Results for crystals that contain scandium: band gap and net spin moment per atom

This table holds calculated band gap and net spin moment per atom for 8 crystals that contain scandium. The method was HSE06, run in the unnamed plane-wave code. The crystal structures were relaxed beforehand with PBE.

```
crystal      structure  band gap (eV)  net moment per atom (μB)
La2ScTiO6         I4/m            0.0                       0.1
ScTi2BiO6           R3            0.0                       0.2
Sc2Mn2N3Cl3      P-6m2            0.0                       0.7
ScMnO3            R-3c            0.0                       0.8
Gd4Lu3ScO12        P-1            6.0                       1.4
GdScO3            Pnma            6.1                       1.4
Gd4LuSc3O12        P-1            6.0                       1.4
Gd2LuScO6       P2_1/c            6.3                       1.4
```

The mean net spin moment per atom is 1.4 μB for the 4 crystals that contain gadolinium. It is 0.5 μB for the remaining ones. The band gap tends to follow the net spin moment per atom. It is mostly larger where the net spin moment per atom is larger.